**The change in volume per atom and distance to the site's neighbours of point defects in crystals that contain oxygen from calculation**

For each of 9 point defects in crystals that contain oxygen, the table gives the change in volume per atom and distance to the site's neighbours as calculated with PBEsol in VASP 6.6.1.

| crystal | crystal structure | defect | change in volume (%) | mean distance to neighbours (Å) |
|---|---|---|---|---|
| NaLiMn2O4 | Pmm2 | 25% Ni | −3.676 | 1.86 |
| Ag2O | Pn-3m | F-doped, cell of 24 atoms | 3.124 | 2.20 |
| VO2 | P4_2/mnm | W-doped, +1.6% biaxial strain in the (001) plane, cell of 24 atoms | 1.936 | 1.93 |
| SrHfO3 | Cmcm | 4.17% N | 0.485 | 2.12 |
| BaSrZr2O6 | Imm2 | 8.33% Cl | 5.427 | 2.49 |
| GeO2 | P3_121 | 11.1% Ga | 0.891 | 1.83 |
| Cs2O | R-3m | 8.33% F, +2% biaxial strain in the (0001) plane | 21.310 | 2.96 |
| LiInO2 | I4_1/amd | 10% Ni, +1.2% biaxial strain in the (001) plane | 1.111 | 2.22 |
| Li2ZrWO6 | R3 | Ta-doped, cell of 40 atoms | 0.713 | 1.99 |

Where the change in volume per atom is larger, the distance to the site's neighbours is mostly larger too. An exception to this is W-doped VO2. Its change in volume per atom (1.936 %) is larger than that of SrHfO3 with 4.17% N (0.485 %), yet its distance to the site's neighbours (1.93 Å) is smaller than the 2.12 Å of SrHfO3 with 4.17% N. The largest distance to the site's neighbours in the table belongs to Cs2O with 8.33% F (2.96 Å), the smallest to GeO2 with 11.1% Ga (1.83 Å).